We calculated the volume per atom, density of states near the Fermi level and density of 16 crystals of space group P3m1 with LDA, using VASP 6.6.1, and list them in the table.

```
crystal     volume per atom (Å³)  DOS within 0.2 eV of the Fermi level (states/eV per atom)  density (g/cm³)
TaWN                      12.352                                                       0.56            16.97
CoNi2PtSi2                11.217                                                       0.51            10.55
NiIrRu2                   12.725                                                       0.97            14.78
In3As2N                   22.979                                                       0.13             6.12
Co5NiPd2                  11.239                                                       1.01            10.46
In2AsN                    20.688                                                       0.19             6.39
Ti2VCu3                   12.741                                                       0.89             7.33
GaIn2S4                   22.856                                                       0.42             4.44
RuWN2                     11.010                                                       0.55            11.80
In3AsPN                   22.133                                                       0.11             5.81
VMoAs2                    14.994                                                       0.61             8.22
BaSiCO                    17.581                                                       0.82             4.57
RuPbAsP                   22.634                                                       0.55             7.60
ReMoSe3S                  18.567                                                       0.55             8.22
HfNbW2N4                  10.324                                                       0.46            13.98
TiWN                      11.739                                                       0.39            11.59
```

- On the whole, the density is lower where the volume per atom is larger, although the rule is not strict.
- One exception is NiIrRu2, which has a larger volume per atom than CoNi2PtSi2 (12.725 Å³ against 11.217 Å³) but a higher density (14.78 g/cm³ against 10.55 g/cm³).
- That NiIrRu2 is denser than CoNi2PtSi2 despite its larger volume per atom is explained by its heavier atoms. The mean atomic mass is 113.3 u for NiIrRu2 and 71.3 u for CoNi2PtSi2, and because density equals the mean atomic mass over the volume per atom, the larger mass wins.
- The same departure appears when RuPbAsP is set against BaSiCO, since RuPbAsP has the larger volume per atom of the two (22.634 Å³ versus 17.581 Å³) while its density is higher, at 7.60 g/cm³ as opposed to 4.57 g/cm³.
- The atoms of RuPbAsP take up more room than those of BaSiCO, yet RuPbAsP is the denser crystal. The reason is its mean atomic mass of 103.5 u, compared with 48.4 u for BaSiCO, since density is simply this mass divided by the volume per atom.